Density, bulk modulus, shear modulus and formation energy in a set of crystals of three elements

The density, bulk modulus, shear modulus and formation energy shown below were not measured but calculated, with MACE-MPA-0 in MACE, for 14 crystals of three elements.

```
crystal                density (g/cm³)  bulk modulus (GPa)  shear modulus (GPa)  formation energy (eV/atom)
Co2NiPd (Cmmm)                   9.596              194.56                105.1                      0.0847
CrFeNi2 (Pmmm)                   8.229              185.94                103.5                      0.0344
TaRuW (Amm2)                    16.135              266.15                 77.5                     -0.0511
TaFeSb (half-Heusler)           11.562              226.42                 68.0                     -0.1651
LiAg2Sn (Pm-3m)                  7.600               55.16                 15.4                     -0.1665
Na6CdSn2 (C2/m)                  3.037               16.89                  6.6                     -0.1759
In5SbP4 (I-4)                    4.833               61.55                 25.3                     -0.1966
ZrWSi4 (F222)                    7.183              175.38                107.4                     -0.3355
TiCr3Si4 (R3)                    5.001              181.42                 83.8                     -0.3752
Ta3AlC4 (C2/m)                  11.726              324.74                166.5                     -0.3794
HfFeNi (Imma)                   11.515              164.03                 69.7                     -0.3799
LaPb2Bi (P4/mmm)                10.175               49.96                 14.2                     -0.5015
Sc3InN (Pm-3m)                   4.884              100.66                 79.4                     -1.1499
HfNb3O8 (Pmmm)                   6.515              217.62                 71.6                     -2.8327
```

Of all the crystals listed, Ta3AlC4 has the highest shear modulus (166.5 GPa) and Na6CdSn2 the lowest (6.6 GPa). As a rule of thumb for this table, a higher shear modulus mostly comes with a higher bulk modulus, even if not every pair of crystals follows it.

An exception can be found in ZrWSi4 and TaRuW. With 107.4 GPa, ZrWSi4 has a higher shear modulus than TaRuW with 77.5 GPa, yet its bulk modulus (175.38 GPa) is lower than the bulk modulus of TaRuW (266.15 GPa). It can also help to split the table into groups. The 3 crystals that contain tantalum have a mean shear modulus of 104.0 GPa, while the rest have a mean of 62.0 GPa.